With PBE in the unnamed plane-wave code, the elastic constant C13 and minimum direct gap were calculated for 11 crystals that contain indium. The table collects the results.

```
crystal       structure  C13 (GPa)  minimum direct gap (eV)
YIn2BN4          I4/mmm        127                      0.3
AlInO3              R3m        121                      2.3
Sc2AlInO6            R3        107                      3.7
GaInO3              R-3        105                      1.7
ScInN2             P3m1         94                      1.4
Ga3In2N5           R-3m         80                      0.7
InAlSb2           P-4m2         31                      0.3
GaIn5P6            P31m         31                      0.6
InBSbP              R3m         31                      0.5
In2HgS4           P-42m         22                      1.0
In2Ag2IBr2Cl       P4mm          1                      1.8
```

Averaged over the 3 crystals that contain oxygen, the minimum direct gap is 2.6 eV, against 0.8 eV for the rest. Sorting the entries by minimum direct gap does not put them in any recognisable order of elastic constant C13.